## Films with (11-20) faces compared by density of states near the Fermi level and work function

Below, density of states near the Fermi level and work function for 18 films with (11-20) faces. All of it was calculated in GPAW 26.7.0 at the LDA level. The crystal structures were relaxed beforehand with PBEsol, a different method from the one used here.

| crystal | crystal structure | film | DOS within 0.2 eV of the Fermi level (states/eV per atom) | work function (eV) |
|---|---|---|---|---|
| CoNiSi4(11-20) | R-3m | 7.5 Å | 0.383 | 5.2 |
| PtTe(11-20) | R-3m | 7.9 Å | 0.498 | 5.1 |
| WP(11-20) | WC type | 8.0 Å | 0.764 | 4.9 |
| CuIr(11-20) | WC type | 8.0 Å | 1.104 | 4.9 |
| Si3C(11-20) | R3m | 9.9 Å | 0.301 | 4.8 |
| In2AsP(11-20) | R-3m | 9.8 Å | 0.557 | 4.7 |
| AlCu(11-20) | WC type | 4.1 Å | 0.430 | 4.6 |
| TaNbN2(11-20) | P-6m2 | 8.8 Å | 0.487 | 4.5 |
| MgAl2Si2(11-20) | P-3m1 | 8.1 Å | 0.132 | 4.4 |
| NbN(11-20) | WC type | 10.3 Å | 0.445 | 4.3 |
| NbSiC2(11-20) | R3m | 9.6 Å | 0.341 | 4.3 |
| Si6SnC(11-20) | R3m | 11.2 Å | 0.252 | 4.3 |
| CaSi2(11-20) | CdI2 type | 3.9 Å | 0.362 | 4.3 |
| Hf2AsP(11-20) | P6_3/mmc | 9.2 Å | 0.472 | 4.2 |
| ZrVWC2(11-20) | R3m | 9.3 Å | 0.680 | 3.8 |
| LuB2(11-20) | – | 10 Å, Lu at the surface | 0.411 | 3.7 |
| Mg2Zr5Hf3(11-20) | – | 8 Å, Mg at the surface | 1.169 | 3.5 |
| Lu2YB6(11-20) | – | 10 Å, Y at the surface | 0.444 | 3.2 |

- Mg2Zr5Hf3(11-20) has the highest density of states near the Fermi level in the table, 1.169 states/eV per atom, while MgAl2Si2(11-20) has the lowest, 0.132 states/eV per atom.
- Knowing the work function here tells you little about the density of states near the Fermi level.
- Averaged over the 6 crystals that contain silicon, the density of states near the Fermi level is 0.295 states/eV per atom, against 0.622 states/eV per atom for the rest.